### Minimum direct gap, maximum zone-centre phonon frequency without LO shift, mean nearest-neighbour distance and effective electron mass of crystals of space group Pmm2

For 17 crystals of space group Pmm2, the minimum direct gap, maximum zone-centre phonon frequency without LO shift, mean nearest-neighbour distance and effective electron mass below were computed with PBEsol using the unnamed plane-wave code.

```
crystal     minimum direct gap (eV)  max. phonon at Γ, no LO shift (cm⁻¹)  mean nearest-neighbour distance (Å)  electron mass (mₑ)
BaZr2PbO6                      3.53                                 708.4                                 2.18               0.683
BaZr2GeO6                      3.35                                 708.4                                 2.12               1.096
BaZr2SnO6                      2.93                                 697.1                                 2.15               0.792
Sr2LaNbO6                      2.67                                 768.3                                 2.09               0.546
HfSnPb2O6                      2.44                                 728.1                                 2.13               0.336
TiSnPb2O6                      2.15                                 715.0                                 2.05               0.596
LaTaPb2O6                      1.98                                 825.1                                 2.08               0.397
BaSrHfPbO6                     1.92                                 756.5                                 2.21               0.294
Ta2NbSbO10                     1.76                                 861.2                                 1.93               0.578
Sr2ScNbO6                      1.60                                 782.2                                 2.09               1.059
K2NbSbO6                       1.60                                 787.5                                 2.13               0.251
HfTiSn2O6                      1.54                                 747.5                                 2.00               0.314
LaTaSn2O6                      1.25                                 859.5                                 2.04               0.379
RbYSeO                         0.77                                 414.1                                 2.46               0.375
YAlAsP                         0.70                                 354.1                                 2.50               0.423
Al6Sb5P                        0.62                                 397.9                                 2.57               0.221
RbScSeO                        0.55                                 457.0                                 2.34               0.417
```

Broadly, maximum zone-centre phonon frequency without LO shift and mean nearest-neighbour distance run opposite, so a higher maximum zone-centre phonon frequency without LO shift usually means a smaller mean nearest-neighbour distance. Compare K2NbSbO6 and TiSnPb2O6: the maximum zone-centre phonon frequency without LO shift is 787.5 cm⁻¹ against 715.0 cm⁻¹, so higher for K2NbSbO6, but the mean nearest-neighbour distance of K2NbSbO6, 2.13 Å, is larger than the 2.05 Å of TiSnPb2O6. BaSrHfPbO6 and BaZr2GeO6 likewise run against the trend, since the maximum zone-centre phonon frequency without LO shift of BaSrHfPbO6 is higher, 756.5 cm⁻¹ compared with 708.4 cm⁻¹, while its mean nearest-neighbour distance is larger, 2.21 Å compared with 2.12 Å. Going down the group, the maximum zone-centre phonon frequency without LO shift does not change monotonically: BaZr2GeO6 708.4 cm⁻¹, BaZr2SnO6 697.1 cm⁻¹, BaZr2PbO6 708.4 cm⁻¹.